Results for films that contain cobalt: mean nearest-neighbour distance and surface energy

Calculations with MACE-MPA-0 in MACE 0.3.16 were carried out for 6 films that contain cobalt, and the resulting mean nearest-neighbour distance and surface energy are collected below.

```
crystal,crystal structure,film,mean nearest-neighbour distance (Å),surface energy (J/m²)
BeCoNiGe(110),F-43m,3.9 Å,2.3022,1.415
CoNiSi4(100),C2/m,18.6 Å,2.3049,1.342
CoCu3(001),C2/c,3.5 Å,2.3971,1.607
Co9Cu(010),Amm2,12.5 Å,2.4377,2.653
AlCoCu(11-20),P3m1,4.0 Å,2.3939,1.587
Co3Ni(110),P4/mmm,3.4 Å,2.3828,2.489
```

A larger mean nearest-neighbour distance mostly goes with a higher surface energy. An exception is seen for CoNiSi4(100) and BeCoNiGe(110): CoNiSi4(100) has the larger mean nearest-neighbour distance of the two (2.3049 Å against 2.3022 Å), yet its surface energy is lower (1.342 J/m² against 1.415 J/m²). The highest surface energy in the table is found for Co9Cu(010) (2.653 J/m²), the lowest for CoNiSi4(100) (1.342 J/m²).